## Computed work function, surface energy and mean nearest-neighbour distance across films that contain niobium

The table below lists the work function, surface energy and mean nearest-neighbour distance of 12 films that contain niobium, all calculated with r2SCAN in the unnamed plane-wave code.

```json
[
  {"crystal": "ZrHfNbN3(010)", "crystal structure": "Imm2", "film": "9.0 Å", "work function (eV)": 2.460, "surface energy (J/m²)": 1.6, "mean nearest-neighbour distance (Å)": 2.20},
  {"crystal": "TaNb4Mo5(110)", "crystal structure": "P4/mmm", "film": "4.5 Å", "work function (eV)": 4.441, "surface energy (J/m²)": 2.8, "mean nearest-neighbour distance (Å)": 2.64},
  {"crystal": "TiNbAlC(11-20)", "crystal structure": "P-6m2", "film": "6.1 Å", "work function (eV)": 3.347, "surface energy (J/m²)": 2.7, "mean nearest-neighbour distance (Å)": 2.22},
  {"crystal": "Nb7Ru(100)", "crystal structure": "I4/mmm", "film": "6.9 Å", "work function (eV)": 4.584, "surface energy (J/m²)": 2.5, "mean nearest-neighbour distance (Å)": 2.76},
  {"crystal": "NbN(11-20)", "crystal structure": "WC type", "film": "7.4 Å", "work function (eV)": 4.120, "surface energy (J/m²)": 3.2, "mean nearest-neighbour distance (Å)": 2.14},
  {"crystal": "Nb2Mo3(100)", "crystal structure": "C2/m", "film": "6.5 Å", "work function (eV)": 3.999, "surface energy (J/m²)": 3.2, "mean nearest-neighbour distance (Å)": 2.62},
  {"crystal": "TiNb2Mo3(110)", "crystal structure": "P4/mmm", "film": "6.7 Å", "work function (eV)": 4.656, "surface energy (J/m²)": 2.6, "mean nearest-neighbour distance (Å)": 2.72},
  {"crystal": "Nb2Al3Ni(10-10)", "crystal structure": "P6_3/mmc", "film": "8.9 Å", "work function (eV)": 4.065, "surface energy (J/m²)": 2.2, "mean nearest-neighbour distance (Å)": 2.58},
  {"crystal": "TiNbC(11-20)", "crystal structure": "P3m1", "film": "4.6 Å", "work function (eV)": 3.441, "surface energy (J/m²)": 2.9, "mean nearest-neighbour distance (Å)": 2.04},
  {"crystal": "NbMo(010)", "crystal structure": "Cmmm", "film": "4.6 Å", "work function (eV)": 4.482, "surface energy (J/m²)": 2.6, "mean nearest-neighbour distance (Å)": 2.59},
  {"crystal": "NbSi2(11-20)", "crystal structure": "P6_422", "film": "6.4 Å", "work function (eV)": 4.205, "surface energy (J/m²)": 2.1, "mean nearest-neighbour distance (Å)": 2.54},
  {"crystal": "NbRh(101)", "crystal structure": "P4/mmm", "film": "6.8 Å", "work function (eV)": 4.603, "surface energy (J/m²)": 2.4, "mean nearest-neighbour distance (Å)": 2.72}
]
```

Where the mean nearest-neighbour distance is larger, the work function is mostly larger too. Nb2Mo3(100) and NbSi2(11-20) go against this tendency. Nb2Mo3(100) has the larger mean nearest-neighbour distance (2.62 Å against 2.54 Å), yet its work function is smaller than that of NbSi2(11-20): 3.999 eV compared with 4.205 eV. In mean nearest-neighbour distance, ZrHfNbN3(010) and TiNbAlC(11-20) hardly differ (2.20 Å and 2.22 Å), yet the work function of ZrHfNbN3(010) is 2.460 eV while that of TiNbAlC(11-20) is 3.347 eV.